Data for point defects in crystals that contain phosphorus: maximum gap near the Fermi level and distance to the site's neighbours

For each of 13 point defects in crystals that contain phosphorus, the table gives the maximum gap near the Fermi level and distance to the site's neighbours as calculated with PBEsol in VASP 6.6.1.

| crystal | crystal structure | defect | max. gap near the Fermi level (eV) | mean distance to neighbours (Å) |
|---|---|---|---|---|
| Ga2AsP | Cm | 16.7% Sn | 0.33 | 2.6086 |
| AlGaInP3 | P3m1 | Sc-doped, cell of 24 atoms | 1.36 | 2.5012 |
| KMgP | Cmme | Ca-doped, −4.5% biaxial strain in the (110) plane, cell of 24 atoms | 1.59 | 3.4213 |
| PdP2 | C2/c | 4.17% Si | 0.28 | 2.3138 |
| Ga4In3P7 | Cm | Sn-doped, cell of 28 atoms | 0.88 | 2.5532 |
| AlGa5P6 | P3m1 | Zn-doped, cell of 36 atoms | 1.24 | 2.3433 |
| GaInP2 | P3m1 | 25% Cd | 0.67 | 2.5025 |
| Ga2InAs2P | Imm2 | 10% S | 0.40 | 2.5184 |
| ZnPdP4 | Pc | Au-doped, cell of 24 atoms | 0.54 | 2.5855 |
| Ga2InP3 | Cm | 8.33% Zn | 1.04 | 2.3570 |
| Al2Ga4As5P | P3m1 | Zn-doped, cell of 36 atoms | 0.63 | 2.4259 |
| BaMg2P2 | P-3m1 | 11.1% Rb | 1.15 | 3.2911 |
| AlInAsP | R3m | Zn-doped, −1.5% biaxial strain in the (0001) plane, cell of 28 atoms | 0.75 | 2.3919 |

Ca-doped KMgP has the largest distance to the site's neighbours in the table, 3.4213 Å. The smallest is that of PdP2 with 4.17% Si, 2.3138 Å. No trend linking maximum gap near the Fermi level to distance to the site's neighbours is evident in the data. Averaged over the 8 crystals that contain gallium, the distance to the site's neighbours is 2.4763 Å. The average over the others is 2.8007 Å.